### Change in volume per atom and maximum gap near the Fermi level of point defects in crystals that contain cadmium

Given below are change in volume per atom and maximum gap near the Fermi level of 7 point defects in crystals that contain cadmium, as calculated with PBE+D3 using SIESTA 5.4.2.

```
crystal,crystal structure,defect,change in volume (%),max. gap near the Fermi level (eV)
ZnCd2SeS2,Imm2,25% In,3.6,0.68
Cd5Te3Se2,I-4m2,10% Sb,1.7,0.24
Zn2CdS3,I-4m2,"In-doped, cell of 30 atoms",1.7,1.54
MgCdI2Br2,Pmm2,12.5% Te,1.2,1.65
CsCdF3,cubic perovskite,"In-doped, cell of 40 atoms",1.1,2.85
Cd3Te2Se,I-4m2,11.1% Cl,0.7,0.62
Cd4Se3S,Cm,8.33% As,-0.2,0.57
```

In-doped CsCdF3 has the largest maximum gap near the Fermi level in the table, at 2.85 eV. Cd5Te3Se2 with 10% Sb has the smallest, at 0.24 eV. No consistent trend links the maximum gap near the Fermi level to the change in volume per atom across these crystals. The 4 crystals that contain selenium have a mean maximum gap near the Fermi level of 0.53 eV, the others a mean of 2.01 eV.